The table below lists the minimum direct gaps of 10 crystals of space group P4_2/mnm that contain oxygen, calculated with HSE06@PBE in GPAW 26.7.0. Before these calculations, each structure was relaxed with PBE. The mean atomic mass in the table is not a calculated result but follows directly from the chemical formula.

<table>
<tr><th>crystal</th><th>mean atomic mass (u)</th><th>minimum direct gap (eV)</th></tr>
<tr><td>SnO2</td><td>50</td><td>2.38</td></tr>
<tr><td>ZnO</td><td>41</td><td>2.48</td></tr>
<tr><td>Al2TeO6</td><td>31</td><td>3.58</td></tr>
<tr><td>MgNb2O6</td><td>34</td><td>4.06</td></tr>
<tr><td>Ta2ZnO6</td><td>58</td><td>4.71</td></tr>
<tr><td>MgTa2O6</td><td>54</td><td>4.71</td></tr>
<tr><td>MgO</td><td>20</td><td>4.94</td></tr>
<tr><td>ZrO2</td><td>41</td><td>5.54</td></tr>
<tr><td>HfO2</td><td>70</td><td>5.67</td></tr>
<tr><td>SiO2</td><td>20</td><td>7.16</td></tr>
</table>

The largest minimum direct gap in the set belongs to SiO2 (7.16 eV), and the smallest belongs to SnO2 (2.38 eV). Plotted against each other, the minimum direct gap and the mean atomic mass of these crystals scatter without a clear trend.